### Results for films with (001) faces: electron affinity, minimum direct gap and ionisation energy

This table holds the electron affinity, minimum direct gap and ionisation energy of 9 films with (001) faces. All values were computed in GPAW 26.7.0 at the HSE06@PBE level. The crystal structures were relaxed beforehand with r2SCAN, a different method from the one used for these values.

| crystal | crystal structure | film | electron affinity (eV) | minimum direct gap (eV) | ionisation energy (eV) |
|---|---|---|---|---|---|
| LuAgSe2(001) | P2_12_12_1 | 20.1 Å | 4.13 | 2.235 | 6.369 |
| Ag2CO3(001) | P2_1/m | 4.9 Å | 3.96 | 3.304 | 6.854 |
| CsI3(001) | Pnma | 5.2 Å | 3.68 | 3.023 | 6.668 |
| InCl(001) | Cmcm | 13.4 Å | 3.09 | 2.359 | 5.400 |
| NbAlO4(001) | C2/m | 12.3 Å | 2.79 | 5.434 | 8.115 |
| YN(001) | rock salt | 14.6 Å | 2.62 | 1.327 | 3.944 |
| CaSe(001) | rock salt | 14.7 Å | 2.04 | 3.317 | 5.353 |
| PbF2(001) | Pnma | 7.6 Å | 1.72 | 5.844 | 7.435 |
| LiBr(001) | rock salt | 16.5 Å | 1.40 | 6.008 | 7.389 |

In most cases a crystal whose electron affinity is larger than another's has a minimum direct gap that is smaller. Ag2CO3(001) and YN(001) go the other way. Although the electron affinity of Ag2CO3(001) is larger (3.96 eV versus 2.62 eV), its minimum direct gap of 3.304 eV is larger than the 1.327 eV found for YN(001). Of the crystals in the table, LuAgSe2(001) has the largest electron affinity, 4.13 eV, and LiBr(001) the smallest, 1.40 eV.